Density and formation energy of crystals of space group R3m that contain phosphorus

This table shows the density and formation energy of 10 crystals of space group R3m that contain phosphorus. None of the values is measured: all were calculated in GPAW with PBEsol.

| crystal | density (g/cm³) | formation energy (eV/atom) |
|---|---|---|
| CdGeP2 | 4.51 | 0.037 |
| Nb2Cd3SbP3 | 5.96 | 0.031 |
| In2BiP | 6.28 | -0.002 |
| In2SbP | 5.36 | -0.098 |
| GaInSbP | 5.20 | -0.181 |
| In2AsP | 5.23 | -0.208 |
| MgHgPBr | 4.94 | -0.446 |
| KInPI | 4.31 | -0.644 |
| Ca3AsPO8 | 3.77 | -2.583 |
| CaMg2P2O8 | 3.41 | -2.588 |

The density ranges from 3.41 g/cm³ for CaMg2P2O8 to 6.28 g/cm³ for In2BiP. Crystals with a higher formation energy tend to have a higher density as well.

We should not read too much into this tendency. For CdGeP2 the formation energy is 0.037 eV/atom and for In2SbP it is -0.098 eV/atom, so CdGeP2 has the higher formation energy. Its density, however, is lower, at 4.51 g/cm³ against 5.36 g/cm³. The 3 crystals that contain antimony have a mean density of 5.51 g/cm³, while the others average 4.64 g/cm³. A clear trend appears in In2AsP 5.23 g/cm³, In2SbP 5.36 g/cm³, In2BiP 6.28 g/cm³, where only one element changes down a group: the density increases from each crystal to the next.